Calculated lattice thermal conductivity at 300 K and minimum direct gap for crystals that contain oxygen

Computed values of the lattice thermal conductivity at 300 K and minimum direct gap are given for 13 crystals that contain oxygen. We used r2SCAN within the unnamed code.

| crystal | structure | lattice thermal conductivity at 300 K (W/(m K)) | minimum direct gap (eV) |
|---|---|---|---|
| HgO | P3_221 | 1.5 | 1.86 |
| LiIO3 | P6_3 | 2.2 | 4.38 |
| Ta2O5 | Pbam | 3.3 | 3.55 |
| LiNbO3 | R3c | 4.5 | 4.07 |
| NaAlO2 | P4_12_12 | 5.1 | 4.42 |
| TiO2 | Pbcn | 7.7 | 3.08 |
| ZrO2 | Pca2_1 | 8.8 | 4.52 |
| HfO2 | Pca2_1 | 11.3 | 5.16 |
| SiO2 | I-42d | 13.8 | 6.56 |
| LuPO4 | I4_1/amd | 15.5 | 6.87 |
| ScPO4 | I4_1/amd | 17.3 | 5.42 |
| LiAlO2 | P4_12_12 | 19.0 | 5.50 |
| CO2 | P4_12_12 | 50.1 | 7.70 |

Among these crystals, the lattice thermal conductivity at 300 K is highest for CO2 (50.1 W/(m K)). It is lowest for HgO (1.5 W/(m K)). Crystals with a larger minimum direct gap tend to have a higher lattice thermal conductivity at 300 K. The trend is not strict.

Compare LiIO3 with TiO2. The minimum direct gap is larger for LiIO3 (4.38 eV against 3.08 eV). The lattice thermal conductivity at 300 K is lower for LiIO3 (2.2 W/(m K) against 7.7 W/(m K)). The comparison of SiO2 with ScPO4 gives another counterexample. For SiO2, the minimum direct gap is 6.56 eV, and for ScPO4, it is 5.42 eV. Despite the larger minimum direct gap, SiO2 has a lattice thermal conductivity at 300 K of 13.8 W/(m K), which is lower than the 17.3 W/(m K) of ScPO4.